**Table of band gaps for crystals that contain mercury**

GPAW calculations with PBE supplied the band gaps of the 10 crystals that contain mercury tabulated below. The crystal structures had been relaxed with PBEsol before these calculations. Only the formula is needed for the mean atomic mass, which is therefore not a result of the calculations.

| crystal | structure | mean atomic mass (u) | band gap (eV) |
|---|---|---|---|
| MgHgTeSe | R3m | 108 | 0.38 |
| Hg2SeS | P-4m2 | 128 | 0.00 |
| HgCdTe2 | P3m1 | 142 | 0.00 |
| Cd3HgTe3S | Pmm2 | 119 | 0.19 |
| MgHgAs2O7 | C2 | 44 | 1.72 |
| Cd3HgTe3S | R3m | 119 | 0.34 |
| ZnCdHg2S4 | Pm | 88 | 0.45 |
| CaHg | CsCl type | 120 | 0.00 |
| CdHgO2 | P4/nmm | 86 | 0.00 |
| CuHg2P | Cmcm | 124 | 0.00 |

The mean atomic mass and the band gap mostly move in opposite directions in this table. Cd3HgTe3S (R3m) runs against this tendency: its mean atomic mass of 119 u is higher than that of CdHgO2 (86 u), yet its band gap, 0.34 eV, is larger than the 0.00 eV of CdHgO2.

Compared with measurements, band gaps from PBE are usually too small.